Crystals of two elements: longitudinal speed of sound, elastic constant C44, elastic constant C11 and minimum optical phonon frequency

Table lists 13 crystals of two elements with longitudinal speed of sound, elastic constant C44, elastic constant C11 and minimum optical phonon frequency, calculated with PET-OMAD-S in UPET.

| crystal | structure | longitudinal speed of sound (km/s) | C44 (GPa) | C11 (GPa) | min. optical phonon at Γ (cm⁻¹) |
|---|---|---|---|---|---|
| WS3 | P6/mmm | 5.434 | 17 | 151.37 | −116.5 |
| AuPd4 | R-3m | 4.122 | 34 | 249.38 | 46.5 |
| ZrOs2 | P6_3/mmc | 4.790 | 63 | 388.04 | 55.4 |
| SrBi3 | Cu3Au type | 2.733 | 24 | 63.77 | 62.2 |
| PbCl2 | fluorite | 3.217 | 7 | 69.77 | 75.4 |
| BaPd2 | cubic Laves | 3.579 | 36 | 108.54 | 83.4 |
| HfAg | P4/nmm | 3.926 | 84 | 161.39 | 117.9 |
| TiIr3 | Cu3Au type | 5.404 | 230 | 467.82 | 131.0 |
| RhSn2 | fluorite | 3.993 | 28 | 150.88 | 143.6 |
| NbW4 | R-3m | 4.844 | 104 | 402.54 | 153.3 |
| NiMo3 | Cu3Au type | 5.733 | 138 | 276.41 | 180.0 |
| CrSi2 | P6_422 | 8.700 | 129 | 402.41 | 192.0 |
| TaSi2 | I4/mmm | 5.866 | 144 | 238.86 | 263.1 |

The highest longitudinal speed of sound belongs to CrSi2 (8.700 km/s) and the lowest to SrBi3 (2.733 km/s). Where the longitudinal speed of sound is higher, the elastic constant C11 is mostly higher too.

TaSi2 and NbW4 go against the trend. Longitudinal speed of sound: 5.866 km/s and 4.844 km/s. Elastic constant C11: 238.86 GPa and 402.54 GPa, so the elastic constant C11 of TaSi2 is lower. WS3 and TiIr3: nearly equal longitudinal speed of sound (5.434 km/s, 5.404 km/s), clearly different elastic constant C11 (151.37 GPa, 467.82 GPa). The phonon frequencies are tabulated below, with imaginary frequencies written as negative numbers. A structure with one or more of these is not stable in this form.